Overview of crystals with the zinc-blende structure with calculated longitudinal speed of sound and lattice parameter a

The table lists the longitudinal speed of sound and lattice parameter a of 12 crystals with the zinc-blende structure, calculated with PBE+D3 in VASP 6.6.1.

\begin{tabular}{lrr}
\hline
crystal & longitudinal speed of sound (km/s) & a (Å) \\
\hline
BN & 16.058 & 3.616 \\
SiC & 12.136 & 4.366 \\
BP & 11.378 & 4.524 \\
BAs & 7.666 & 4.790 \\
SnC & 6.047 & 5.076 \\
ZnSe & 4.384 & 5.662 \\
AlAs & 5.822 & 5.699 \\
GaAs & 4.823 & 5.708 \\
InAs & 3.933 & 6.139 \\
GaSb & 4.041 & 6.171 \\
AlSb & 4.710 & 6.196 \\
InSb & 3.496 & 6.577 \\
\hline
\end{tabular}

InSb marks the lower end of the longitudinal speed of sound values with 3.496 km/s, and BN the upper end with 16.058 km/s. Where the lattice parameter a is larger, the longitudinal speed of sound is mostly lower. The tendency does not hold between GaAs and ZnSe: the lattice parameter a is 5.708 Å for GaAs and 5.662 Å for ZnSe, but the longitudinal speed of sound is 4.823 km/s for GaAs and 4.384 km/s for ZnSe, so GaAs has the higher longitudinal speed of sound. Replacing one element by the next heavier one in its group lowers the longitudinal speed of sound at each step: BN 16.058 km/s, BP 11.378 km/s, BAs 7.666 km/s.